## The longitudinal speed of sound, Poisson's ratio, density and transverse speed of sound of crystals of three elements

We have now completed MACE-MPA-0 calculations in MACE for 10 crystals of three elements, and the table below gives the resulting longitudinal speed of sound, Poisson's ratio, density and transverse speed of sound for each of them.

```
crystal           structure  longitudinal speed of sound (km/s)  Poisson's ratio  density (g/cm³)  transverse speed of sound (km/s)
LaAlO3     cubic perovskite                                 7.6            0.243             6.40                              4.41
Zr3HfN4                Cmmm                                 7.0            0.284             8.72                              3.85
Al3BiO6                  R3                                 6.7            0.290             6.21                              3.67
TiNbAl2                Cmmm                                 6.9            0.324             4.91                              3.53
ZrHf5N6               P-6m2                                 6.1            0.262            12.56                              3.44
GePbO4                 Cmmm                                 5.8            0.301             7.84                              3.10
Mn3Ni3Sn2                Pm                                 4.5            0.308             8.43                              2.35
GaAlSb2                Ima2                                 4.3            0.286             4.73                              2.33
Mg3Zn5Se8                Pm                                 4.3            0.320             4.27                              2.23
In3Ni2Au               Cmmm                                 3.8            0.310             9.40                              2.01
```

Looking across the table, the transverse speed of sound and the longitudinal speed of sound mostly move together, so that a higher transverse speed of sound usually comes with a higher longitudinal speed of sound. This tendency does not hold everywhere. Al3BiO6 has a higher transverse speed of sound than TiNbAl2 (3.67 km/s against 3.53 km/s), yet its longitudinal speed of sound of 6.7 km/s is lower than the 6.9 km/s of TiNbAl2. The transverse speed of sound ranges from 2.01 km/s for In3Ni2Au up to 4.41 km/s for LaAlO3.